Overview of band gaps in crystals that contain cadmium

The band gaps shown here for 11 crystals that contain cadmium come from r2SCAN+D4 calculations run in VASP. Before these calculations, all structures were relaxed with r2SCAN. Mean atomic masses in the table follow from the formulas and are not results of the calculations.

\begin{tabular}{lrrr}
\hline
crystal & structure & band gap (eV) & mean atomic mass (u) \\
\hline
CdSbS2Br & C2/m & 1.84 & 76 \\
Mg2ZnCdO4 & Pm & 1.63 & 36 \\
ZnCd2SeS2 & I-4m2 & 1.49 & 72 \\
CdTe & wurtzite & 1.20 & 120 \\
Zn2Cd3Te4Se & I-4m2 & 1.16 & 106 \\
ZnCd3HgTe4Se & C222 & 0.74 & 119 \\
Zn3Cd3Te4S2 & Pm & 0.64 & 92 \\
ZnCdO2 & I4\_1/amd & 0.45 & 52 \\
ZnCd3O4 & P-43m & 0.18 & 58 \\
ZnCd5O6 & P-6m2 & 0.00 & 60 \\
Zn2CdHg3Te3S3 & Cm & 0.00 & 110 \\
\hline
\end{tabular}

For this set of crystals, mean atomic mass and band gap vary without any clear connection.